Here we collect the change in volume per atom and distance to the site's neighbours of 7 point defects in crystals that contain selenium. Every value was calculated with PBEsol, using GPAW.

| crystal | crystal structure | defect | change in volume (%) | mean distance to neighbours (Å) |
|---|---|---|---|---|
| LiGaSe2 | I-42d | Ag-doped, cell of 32 atoms | 0.60 | 2.5994 |
| ZnCdSe2 | P3m1 | 25% Cl | 3.83 | 2.5807 |
| Zn6TeSeS4 | P3m1 | 4.17% Al | 0.64 | 2.3486 |
| Ge2Se3S | C2 | Ga-doped, cell of 36 atoms | -1.97 | 2.3638 |
| Y2Nb2SeSN4 | P-6m2 | 25% C | 1.72 | 2.1272 |
| Cd5Se4S | R3m | Sb-doped, cell of 30 atoms | 1.68 | 2.8161 |
| Cd3Se2S | P3m1 | 25% Sb | 2.23 | 2.7944 |

Knowing the distance to the site's neighbours of a crystal here tells you little about its change in volume per atom. With distance to the site's neighbours values of 2.3486 Å and 2.3638 Å, Zn6TeSeS4 with 4.17% Al and Ga-doped Ge2Se3S are hard to tell apart, but their change in volume per atom of 0.64 % and -1.97 % sets them clearly apart. Of all the crystals in the table, ZnCdSe2 with 25% Cl has the largest change in volume per atom at 3.83 %, while Ga-doped Ge2Se3S has the smallest change in volume per atom at -1.97 %.